Density and lattice parameter a for a set of crystals of space group Pnma that contain iodine

For 6 crystals of space group Pnma that contain iodine, the density and lattice parameter a were calculated with MACE-MPA-0, using MACE, and are collected in the table below. The mean atomic mass in the table is fixed by the formula of each crystal, so no calculation is needed for it.

| crystal | density (g/cm³) | mean atomic mass (u) | a (Å) |
|---|---|---|---|
| BaI2 | 4.887 | 130 | 8.88 |
| CsBaI3 | 4.122 | 130 | 9.39 |
| CsI3 | 3.968 | 128 | 11.35 |
| BiSI | 6.058 | 123 | 8.73 |
| CsGeI3 | 4.412 | 117 | 10.96 |
| SrI2 | 4.200 | 114 | 12.74 |

The lattice parameter a mostly runs against the density: crystals with a higher density generally show a smaller lattice parameter a. Not every pair follows the tendency. CsGeI3 has the higher density (4.412 g/cm³, compared with 4.122 g/cm³ for CsBaI3), yet its lattice parameter a is larger (10.96 Å, compared with 9.39 Å). The largest lattice parameter a belongs to SrI2, at 12.74 Å. The smallest lattice parameter a belongs to BiSI, at 8.73 Å.